Results for crystals that contain germanium: volume per atom and density

Runs in UPET with PET-OMat-S gave the volume per atom and density of the 9 crystals that contain germanium listed in the table. Mean atomic mass was not a result of the runs. It was worked out from each formula.

```
crystal             mean atomic mass (u)  volume per atom (Å³)  density (g/cm³)
Y5Ge3 (P6_3/mcm)                      83                  25.2             5.45
Ge5C (Imm2)                           63                  19.3             5.39
Li2AlGaGe2 (P-4m2)                    43                  18.3             3.88
AlCoGe (P4/nmm)                       53                  15.0             5.83
NiPtSiGe (P4mm)                       89                  14.1            10.43
VSiGe (F222)                          51                  13.8             6.08
CaSc2GeO6 (Fm-3m)                     30                  13.6             3.63
Co3NiGe4 (R3)                         66                  12.6             8.66
Si2GeN4 (Cc)                          26                  10.4             4.23
```

A higher density tended to go with a higher mean atomic mass in this table. VSiGe and Y5Ge3 were one exception. Although VSiGe had the higher density (6.08 g/cm³, against 5.45 g/cm³ for Y5Ge3), its mean atomic mass of 51 u was lower than the 83 u of Y5Ge3. Y5Ge3 had heavier atoms than VSiGe and was still less dense. This followed entirely from the larger volume per atom, 25.2 Å³ compared with 13.8 Å³, since density is mean atomic mass over volume per atom. The density ranged from 3.63 g/cm³ for CaSc2GeO6 up to 10.43 g/cm³ for NiPtSiGe.